Maximum zone-centre phonon frequency without LO shift, mean nearest-neighbour distance and minimum optical phonon frequency of crystals of the Cu3Au type

The 11 crystals of the Cu3Au type in the following table were each treated with HSE06 in the unnamed code, and the table shows the calculated maximum zone-centre phonon frequency without LO shift, mean nearest-neighbour distance and minimum optical phonon frequency.

| crystal | max. phonon at Γ, no LO shift (cm⁻¹) | mean nearest-neighbour distance (Å) | min. optical phonon at Γ (cm⁻¹) |
|---|---|---|---|
| Fe3Pt | 254 | 2.673 | 135 |
| Al3Pt | 347 | 2.763 | 99 |
| TiNi3 | 275 | 2.521 | 186 |
| CoNi3 | 297 | 2.501 | 198 |
| CoCu3 | 242 | 2.585 | 168 |
| FeNi3 | 302 | 2.516 | 213 |
| Ni3Ge | 298 | 2.495 | 158 |
| Fe3As | 283 | 2.645 | 185 |
| CoAg3 | 174 | 2.866 | 109 |
| AgPt3 | 204 | 2.800 | 124 |
| NbRh3 | 234 | 2.719 | 149 |

The minimum optical phonon frequency and the mean nearest-neighbour distance broadly move in opposite directions. A crystal with a higher minimum optical phonon frequency will usually have a smaller mean nearest-neighbour distance, though not always. Compare TiNi3 with Ni3Ge: TiNi3 has the higher minimum optical phonon frequency (186 cm⁻¹ against 158 cm⁻¹) but the larger mean nearest-neighbour distance (2.521 Å against 2.495 Å). The mean nearest-neighbour distance ranges from 2.495 Å for Ni3Ge to 2.866 Å for CoAg3.